The table lists the minimum direct gap and electron affinity of 11 films with (100) faces. All values were calculated with r2SCAN in the unnamed plane-wave code.

| crystal | crystal structure | film | minimum direct gap (eV) | electron affinity (eV) |
|---|---|---|---|---|
| HgCdSe2(100) | Pmn2_1 | 11.0 Å | 1.27 | 4.5 |
| GaIn4Sb5(100) | I-4m2 | 7.0 Å | 0.49 | 4.4 |
| Ga5AsP3N(100) | Imm2 | 3.8 Å | 0.93 | 4.3 |
| SrCu2O3(100) | Cmmm | 7.8 Å | 0.18 | 4.2 |
| ScZrTaO6(100) | P4_2nm | 7.2 Å | 3.96 | 4.0 |
| Ba6Sr5Pb4S15(100) | – | 11 Å, Pb at the surface | 1.47 | 3.5 |
| LiInO2(100) | I4_1/amd | 6.5 Å | 2.60 | 3.2 |
| Sc4AlN5(100) | I4/m | 10.4 Å | 1.17 | 2.9 |
| Sr2ZrSnO6(100) | P4/mbm | 5.8 Å | 3.51 | 2.3 |
| BaSrCu2O3(100) | – | 13 Å, Sr at the surface | 2.13 | 2.0 |
| Y2O3(100) | – | 11 Å, O at the surface | 4.08 | 1.3 |

The minimum direct gap spans from 0.18 eV for SrCu2O3(100) to 4.08 eV for Y2O3(100). In most cases, where the electron affinity is larger, the minimum direct gap is smaller. Compare HgCdSe2(100) and SrCu2O3(100). HgCdSe2(100) has the larger electron affinity, 4.5 eV against 4.2 eV. Its minimum direct gap, 1.27 eV, is still larger than the 0.18 eV of SrCu2O3(100). One more exception concerns ScZrTaO6(100) and Sc4AlN5(100). The electron affinity is 4.0 eV for ScZrTaO6(100) and 2.9 eV for Sc4AlN5(100), so it is larger for ScZrTaO6(100). The minimum direct gap is 3.96 eV for ScZrTaO6(100) and 1.17 eV for Sc4AlN5(100). So ScZrTaO6(100) has the larger minimum direct gap here as well. Mean minimum direct gap: 2.74 eV for the 6 crystals that contain oxygen, 1.07 eV for the others.